This table collects calculated band gaps for 6 crystals that contain tellurium, obtained with HSE06 in VASP. The structures were not relaxed with the method used here but with r2SCAN+rVV10. The mean atomic mass is given by the composition and needs no calculation.

```
crystal,band gap (eV),mean atomic mass (u)
Te2C (Pbcn),1.288,89
Ga2Ge2Te5 (P-3m1),0.000,103
Ge2Sb4Te7Se (Pm),0.376,115
Au2Ge2Te5 (P-3m1),0.000,131
TlGeTe3 (P-31m),0.000,132
ScGeBi3Te7 (P3m1),1.178,136
```

No clear trend links the mean atomic mass to the band gap here.